Mean nearest-neighbour distance, density and bulk modulus, calculated for crystals that contain carbon

The table lists the mean nearest-neighbour distance, density and bulk modulus of 8 crystals that contain carbon, calculated with AM05 in VASP.

```
crystal    structure  mean nearest-neighbour distance (Å)  density (g/cm³)  bulk modulus (GPa)
TaMo3C4        Pm-3m                                 2.18            10.42               359.6
TiC        rock salt                                 2.15             5.03               270.4
Ti4C3N         Pm-3m                                 2.13             5.17               276.4
MoC      zinc blende                                 2.01             7.20               256.9
SiC      zinc blende                                 1.89             3.22               221.3
TaV3C4         Pm-3m                                 2.11             8.43               328.9
NbC        rock salt                                 2.22             7.96               322.8
ZrC        rock salt                                 2.33             6.75               236.5
```

Of all the entries, TaMo3C4 has the highest density, at 10.42 g/cm³. The lowest density, 3.22 g/cm³, is found for SiC. As a tendency, a higher bulk modulus goes with a higher density. TiC and ZrC run against this: TiC has the higher bulk modulus (270.4 GPa against 236.5 GPa), yet its density is lower, 5.03 g/cm³ against 6.75 g/cm³. Another exception is Ti4C3N. Although it has a higher bulk modulus than MoC (276.4 GPa compared with 256.9 GPa), its density of 5.17 g/cm³ is lower than the 7.20 g/cm³ found for MoC.